### Effective electron mass, mean nearest-neighbour distance, minimum direct gap and effective hole mass for a set of crystals of space group R3m

Calculations with PBE+D3, carried out in SIESTA, give the effective electron mass, mean nearest-neighbour distance, minimum direct gap and effective hole mass of the 16 crystals of space group R3m listed below.

\begin{tabular}{lrrrr}
\hline
crystal & electron mass (mₑ) & mean nearest-neighbour distance (Å) & minimum direct gap (eV) & hole mass (mₑ) \\
\hline
LiNO3 & 2.06 & 1.45 & 2.2 & 1.937 \\
BaCaBr2F2 & 0.51 & 2.63 & 5.0 & 1.792 \\
NaAgBrCl & 0.30 & 2.84 & 2.6 & 1.219 \\
SiC & 0.52 & 1.90 & 2.9 & 0.634 \\
Mg5Te4Se & 0.21 & 2.73 & 2.1 & 0.504 \\
Al7InP8 & 0.34 & 2.39 & 2.0 & 0.402 \\
MgZnSe2 & 0.13 & 2.50 & 1.8 & 0.336 \\
MgHgS2 & 0.12 & 2.48 & 0.9 & 0.299 \\
MgZn4Se5 & 0.11 & 2.48 & 1.5 & 0.295 \\
GaInS2 & 0.16 & 2.47 & 0.9 & 0.292 \\
Al5As3P2 & 0.32 & 2.42 & 2.2 & 0.286 \\
Al2AsP & 0.32 & 2.41 & 2.2 & 0.278 \\
Al3InAs2P2 & 0.35 & 2.44 & 1.7 & 0.262 \\
Zn5Te4Se & 0.10 & 2.61 & 0.8 & 0.198 \\
MgHgTeSe & 0.07 & 2.67 & 0.5 & 0.147 \\
Ga2In3AsP4 & 0.05 & 2.47 & 0.4 & 0.109 \\
\hline
\end{tabular}

In most cases, a crystal with a larger minimum direct gap also has a larger effective electron mass. Against this trend, NaAgBrCl has a larger minimum direct gap than Al3InAs2P2 (2.6 eV and 1.7 eV), but an effective electron mass that is smaller, 0.30 mₑ as opposed to 0.35 mₑ. LiNO3 has the largest effective electron mass in the table, 2.06 mₑ, and Ga2In3AsP4 the smallest effective electron mass, 0.05 mₑ.

Whether all of these crystals can actually be made is not shown by calculations of this kind, and some of them exist only on paper.